**Density of states near the Fermi level and Young's modulus computed for a set of crystals of space group Pmmm that contain platinum**

Below are calculated density of states near the Fermi level and Young's modulus for 10 crystals of space group Pmmm that contain platinum. The method throughout is PBEsol, and the code is VASP 6.6.1.

```
crystal,DOS within 0.2 eV of the Fermi level (states/eV per atom),Young's modulus (GPa)
FeNiPt2,1.1,274.0
Zn2NiPt,0.3,189.2
Zn2PdPt,0.2,185.2
FeCoPt2,1.0,282.4
FeNi2Pt,1.1,236.0
FeCo2Pt,1.0,266.0
Mg3PtTe2Se2,0.3,82.0
Fe2NiPt,0.6,262.1
AlCuAgPt,0.4,138.0
TiTaPtRu,1.0,230.8
```

The mean density of states near the Fermi level is 1.0 states/eV per atom among the 5 crystals that contain iron and 0.4 states/eV per atom among the rest. On the whole, the Young's modulus goes up as the density of states near the Fermi level goes up. Expect some exceptions. Take FeNi2Pt (density of states near the Fermi level 1.1 states/eV per atom, Young's modulus 236.0 GPa) and FeCoPt2 (density of states near the Fermi level 1.0 states/eV per atom, Young's modulus 282.4 GPa). The first has the higher density of states near the Fermi level, but its Young's modulus is lower, which goes against the trend. TiTaPtRu and Fe2NiPt are another exception: TiTaPtRu has the higher density of states near the Fermi level (1.0 states/eV per atom against 0.6 states/eV per atom), yet its Young's modulus is lower (230.8 GPa against 262.1 GPa).